## Crystals that contain lithium: Young's modulus, Poisson's ratio and density

We calculated the Young's modulus, Poisson's ratio and density of 15 crystals that contain lithium. The method was PBEsol, and the program was GPAW. The mean atomic mass in the table comes from the formula alone. No calculation was needed for it.

```
crystal,structure,Young's modulus (GPa),Poisson's ratio,mean atomic mass (u),density (g/cm³)
LiC,I4_1/acd,66,0.2491,9,1.35
Li4Al3GaC4,P-43m,296,0.1274,19,3.14
LiMg3,Fm-3m,46,0.2606,20,1.56
Li3As,Fm-3m,79,0.1758,24,2.78
KLiMnS2,I-4m2,37,0.2960,33,2.62
Li2ZnGe,F-43m,102,0.1890,38,4.46
Li2CdCl4,spinel,29,0.3596,38,3.02
LiVCu2S4,P-42m,35,0.2940,39,3.09
LiGaSeS,Cm,43,0.3218,47,3.63
LiGaGe,half-Heusler,93,0.2161,50,4.65
LiInSi,half-Heusler,102,0.1924,50,4.18
Li2InCd,Heusler,57,0.2525,60,5.61
LiPd2Sb,Heusler,90,0.3791,85,9.15
LiLaAg2,P4/mmm,48,0.3334,90,6.72
LiHgAs,half-Heusler,67,0.2871,94,7.55
```

Young's modulus and Poisson's ratio tend to move in opposite directions. Where the Young's modulus is higher, the Poisson's ratio is usually lower. LiPd2Sb and LiMg3 run against this trend. LiPd2Sb has the higher Young's modulus (90 GPa against 46 GPa). Yet its Poisson's ratio is higher, at 0.3791 against 0.2606.